# Longitudinal speed of sound and mean nearest-neighbour distance of crystals that contain germanium

For 10 crystals that contain germanium, the longitudinal speed of sound and mean nearest-neighbour distance were calculated with PBEsol using the unnamed plane-wave code. The results are collected in the following table.

| crystal | structure | longitudinal speed of sound (km/s) | mean nearest-neighbour distance (Å) |
|---|---|---|---|
| CoGe2 | I4/mmm | 4.64 | 2.5332 |
| Fe6SiGeB | P-6 | 6.64 | 2.2397 |
| Ga4SiGeS2 | I-4 | 5.13 | 2.3950 |
| GeC | zinc blende | 8.09 | 1.9768 |
| WSiGe | F222 | 5.57 | 2.6210 |
| Ge2SnN4 | Cc | 6.13 | 1.8687 |
| Ge4TeSe3 | R3m | 3.86 | 2.6742 |
| SiGe | P2_1 | 5.64 | 2.4083 |
| Ni2Pt2SiGe | P4mm | 4.83 | 2.3394 |
| Cs4ZrGeCl12 | R-3m | 2.36 | 2.6605 |

In general, the mean nearest-neighbour distance is smaller where the longitudinal speed of sound is higher. A counterexample is provided by WSiGe and Ni2Pt2SiGe. The former has the higher longitudinal speed of sound, 5.57 km/s as opposed to 4.83 km/s, but the larger mean nearest-neighbour distance, 2.6210 Å as opposed to 2.3394 Å. Of all crystals listed, Ge4TeSe3 shows the largest mean nearest-neighbour distance (2.6742 Å). At the other end of the range stands Ge2SnN4, with 1.8687 Å.

Not all of these crystals need exist in practice. Calculations of this kind cannot show whether they can be made, and some exist only on paper.